# A comparison of density of states near the Fermi level and maximum atomic spin moment in films that contain copper

Using GPAW 26.7.0 with PBEsol, the density of states near the Fermi level and maximum atomic spin moment were calculated for 10 films that contain copper, and the results are collected in the table below. The crystal structures used here had been relaxed beforehand with a different method, PBE.

<table>
<tr><th>crystal</th><th>crystal structure</th><th>film</th><th>DOS within 0.2 eV of the Fermi level (states/eV per atom)</th><th>max. spin moment of an atom (μB)</th></tr>
<tr><td>Ti2CuSi(010)</td><td>–</td><td>7 Å, Cu at the surface</td><td>1.1</td><td>0.000</td></tr>
<tr><td>MgCu2O3(010)</td><td>Pmmn</td><td>9.5 Å</td><td>0.5</td><td>0.306</td></tr>
<tr><td>Ti3CuSi2(100)</td><td>–</td><td>10 Å, Cu at the surface</td><td>0.9</td><td>0.334</td></tr>
<tr><td>CeCuAgGe2(100)</td><td>I-4m2</td><td>4.2 Å</td><td>1.7</td><td>0.741</td></tr>
<tr><td>CeCu2SiGe(100)</td><td>I4mm</td><td>4.1 Å</td><td>1.9</td><td>0.768</td></tr>
<tr><td>CeCu2Ge2(100)</td><td>I4/mmm</td><td>4.2 Å</td><td>1.9</td><td>0.798</td></tr>
<tr><td>AlCoCu(110)</td><td>half-Heusler</td><td>9.8 Å</td><td>1.0</td><td>1.179</td></tr>
<tr><td>CoCu2(0001)</td><td>P-3m1</td><td>6.3 Å</td><td>1.1</td><td>1.600</td></tr>
<tr><td>CoCu(100)</td><td>C2/m</td><td>8.2 Å</td><td>1.0</td><td>1.711</td></tr>
<tr><td>Fe3Cu2(001)</td><td>–</td><td>9 Å, Cu at the surface</td><td>0.8</td><td>2.415</td></tr>
</table>

Knowing the density of states near the Fermi level of a crystal here does not say much about its maximum atomic spin moment. The maximum atomic spin moment ranges from 0.000 μB for Ti2CuSi(010) up to 2.415 μB for Fe3Cu2(001). For the crystals that contain silicon, 3 in total, the mean maximum atomic spin moment is 0.367 μB. For the rest it is 1.250 μB.